### Density, effective electron mass and band gap computed for crystals that contain arsenic

The table lists the density, effective electron mass and band gap of 6 crystals that contain arsenic, as calculated with PBEsol in VASP.

| crystal | density (g/cm³) | electron mass (mₑ) | band gap (eV) |
|---|---|---|---|
| SrGa2As2 (P2_1/c) | 5.307 | 0.31 | 0.94 |
| Ga4As3P (P3m1) | 5.040 | 0.09 | 0.63 |
| SrAs2C (R-3m) | 3.130 | 0.20 | 0.63 |
| Zn2SiSnAs4 (I-4) | 5.170 | 0.04 | 0.48 |
| In6AsP5 (P-4m2) | 4.918 | 0.03 | 0.38 |
| TiCdAs2 (R3m) | 5.150 | 1.30 | 0.30 |

Among the crystals listed, the band gap is largest for SrGa2As2 at 0.94 eV and smallest for TiCdAs2 at 0.30 eV. For these crystals, the density shows no clear dependence on the band gap.

Calculations with PBEsol usually underestimate band gaps compared with measurement.